**Overview of density and volume per atom in crystals of three elements**

For 14 crystals of three elements, the density and volume per atom were calculated with PBEsol+D3(BJ) in VASP. The results are given below.

| crystal | density (g/cm³) | volume per atom (Å³) |
|---|---|---|
| Mn3SnN (Pm-3m) | 9.1 | 10.91 |
| LuIO (P4/nmm) | 8.4 | 20.97 |
| BiClO (P4/nmm) | 8.2 | 17.67 |
| CaAuSi (P-6m2) | 7.8 | 18.92 |
| CdSnTe2 (R-3m) | 7.3 | 27.76 |
| KTaO3 (cubic perovskite) | 7.1 | 12.51 |
| Ge2Sb2Te5 (P-3m1) | 6.9 | 27.58 |
| BaZrO3 (cubic perovskite) | 6.4 | 14.45 |
| BaTiO3 (P4mm) | 6.2 | 12.47 |
| BaTiO3 (R3m) | 6.2 | 12.50 |
| BaTiO3 (Amm2) | 6.2 | 12.50 |
| SrZrO3 (cubic perovskite) | 5.4 | 13.88 |
| Cs2SnBr6 (Fm-3m) | 4.9 | 32.25 |
| RbBH4 (F-43m) | 2.2 | 12.65 |

Across the table, Mn3SnN is at the top end of the density range with 9.1 g/cm³, and RbBH4 is at the bottom end with 2.2 g/cm³. No consistent trend links the volume per atom to the density across these crystals. The density follows from two quantities: the mean atomic mass in u divided by the volume per atom in Å³, times 1.6605 for a result in g/cm³. With volume per atom values of 12.47 Å³ and 12.65 Å³, BaTiO3 (P4mm) and RbBH4 are close in volume per atom. Their density values, 6.2 g/cm³ and 2.2 g/cm³, are not.